Below you'll find minimum direct gaps for 9 crystals that contain strontium. These are calculated values (RPBE, run in Quantum ESPRESSO). For the geometries, I used structures that had already been relaxed with PBEsol, a different method. The mean atomic mass is taken from the formula, not from any of the calculations.

\begin{tabular}{lrr}
\hline
crystal & mean atomic mass (u) & minimum direct gap (eV) \\
\hline
SrZrSnPbO6 (P4/mmm) & 60.07 & 2.492 \\
SrLa2SnO6 (P2\_1/c) & 58.01 & 2.058 \\
Sr3ReH7 (P6\_3/mmc) & 41.47 & 1.117 \\
Sr2TiPbO6 (P4/mmm) & 52.63 & 1.265 \\
Sr3HfTi2O9 (Cmmm) & 45.41 & 2.606 \\
SrCdF4 (R-3m) & 46.00 & 4.831 \\
Sr2ZrTiO6 (P4mm) & 41.03 & 2.382 \\
Sr2TiPbO6 (I4/m) & 52.63 & 1.867 \\
BaSrTi2O6 (Imm2) & 41.67 & 2.095 \\
\hline
\end{tabular}

There's no clear trend linking the minimum direct gap to the mean atomic mass among these crystals. Of all the crystals listed, SrCdF4 has the largest minimum direct gap and Sr3ReH7 the smallest minimum direct gap: 4.831 eV and 1.117 eV, respectively.